We calculate refractive index and minimum optical phonon frequency for 7 crystals that contain selenium with LDA, running VASP 6.6.1, and list the results below.

| crystal | structure | long-wavelength refractive index | min. optical phonon at Γ (cm⁻¹) |
|---|---|---|---|
| Be3CdSe3S | R3m | 2.53 | 85.73 |
| MgZnSeS | P3m1 | 2.35 | 37.98 |
| Mg4TeSe2S | Amm2 | 2.22 | 44.82 |
| Cs2CdSe2O6 | R-3m | 1.88 | 69.42 |
| Rb2CdSe2O6 | R-3m | 1.84 | 47.57 |
| K2CdSe2O6 | R-3m | 1.83 | -60.24 |
| Na2CdSe2O6 | R-3m | 1.83 | -140.71 |

The table shows the minimum optical phonon frequency mostly following the refractive index: higher refractive index, higher minimum optical phonon frequency. MgZnSeS and Cs2CdSe2O6 do not fit the tendency. With the higher refractive index (2.35 against 1.88), MgZnSeS still has the lower minimum optical phonon frequency (37.98 cm⁻¹ against 69.42 cm⁻¹). Averaged over the 3 crystals that contain sulfur, the refractive index is 2.37, against 1.84 for the rest.

In the phonon table, a minus sign marks an imaginary frequency. Such a frequency shows that the crystal is not stable in the form given here.